We tabulate the volume per atom, Young's modulus and density for 10 crystals that contain carbon. Every entry was calculated. The method is PET-MAD-S 1.6, and the program is UPET 0.3.1.

| crystal | structure | volume per atom (Å³) | Young's modulus (GPa) | density (g/cm³) |
|---|---|---|---|---|
| HfTaAlC | P-3m1 | 15.28 | 280.94 | 10.8 |
| Ta2Si2Ge3C | Cmm2 | 16.56 | 42.28 | 8.1 |
| GeSnPb2C2 | Imm2 | 21.68 | 99.17 | 8.0 |
| Nb6C2N | P312 | 13.95 | 186.69 | 7.9 |
| Nb2CS | Imm2 | 13.53 | 317.54 | 7.1 |
| ZrMoCS | P3m1 | 14.16 | 213.51 | 6.8 |
| V2C | CdI2 type | 10.75 | 296.57 | 5.9 |
| Ti2VCN2 | C2 | 9.44 | 391.43 | 5.5 |
| Si4GeC5 | Cm | 10.65 | 399.39 | 3.8 |
| Si12GeC3 | I-4m2 | 16.09 | 176.73 | 2.9 |

The Young's modulus mostly falls as the volume per atom grows. A few crystals may break this pattern. Compare HfTaAlC with Nb6C2N. The volume per atom is larger for HfTaAlC, at 15.28 Å³ against 13.95 Å³. The Young's modulus of HfTaAlC, 280.94 GPa, is nevertheless higher than that of Nb6C2N, 186.69 GPa. The highest Young's modulus belongs to Si4GeC5, with 399.39 GPa. The lowest belongs to Ta2Si2Ge3C, with 42.28 GPa. Among the crystals here, 4 contain germanium. For these, the Young's modulus averages 179.39 GPa. For all others it averages 281.11 GPa.